## Table: volume per atom, formation energy, density and elastic constant C12 of crystals of space group P3m1

This table holds the calculated volume per atom, formation energy, density and elastic constant C12 of 12 crystals of space group P3m1. The calculations were done in VASP 6.6.1 at the PBEsol level. A calculation of this kind doesn't tell us whether a crystal can be made. Some of the crystals listed here exist only on paper.

| crystal | volume per atom (Å³) | formation energy (eV/atom) | density (g/cm³) | C12 (GPa) |
|---|---|---|---|---|
| Hg2TeS | 30.0 | −0.113 | 7.771 | 41.0 |
| AlIn3As4 | 26.8 | −0.226 | 5.195 | 43.4 |
| AlIn5As3P3 | 25.9 | −0.227 | 4.915 | 42.8 |
| YAgSe2 | 25.3 | −1.197 | 5.831 | 48.4 |
| LuAlP2 | 24.3 | −0.681 | 4.500 | 50.0 |
| AlIn3P4 | 24.1 | −0.271 | 4.269 | 51.1 |
| AlGeP | 21.3 | −0.326 | 3.393 | 48.9 |
| InAuPdSn | 20.8 | −0.370 | 10.715 | 100.1 |
| Ga3As2N | 18.8 | −0.119 | 5.503 | 62.3 |
| AlBP2 | 15.8 | −0.197 | 2.623 | 49.0 |
| AlIn3N4 | 14.2 | −0.317 | 6.244 | 106.7 |
| AlGaIn4N6 | 13.9 | −0.292 | 6.353 | 106.2 |

On the whole, a larger volume per atom tends to come with a lower elastic constant C12. An exception: LuAlP2 has a volume per atom of 24.3 Å³ and AlGeP one of 21.3 Å³, so the volume per atom of LuAlP2 is larger. Even so, the elastic constant C12 of LuAlP2 (50.0 GPa) is higher than that of AlGeP (48.9 GPa). The tendency also breaks down for AlIn3P4 and AlBP2. Although AlIn3P4 has a larger volume per atom than AlBP2, 24.1 Å³ versus 15.8 Å³, its elastic constant C12 of 51.1 GPa is higher than the 49.0 GPa of AlBP2. Each step down the group in AlIn3N4 106.7 GPa, AlIn3P4 51.1 GPa, AlIn3As4 43.4 GPa gives a smaller value of the elastic constant C12.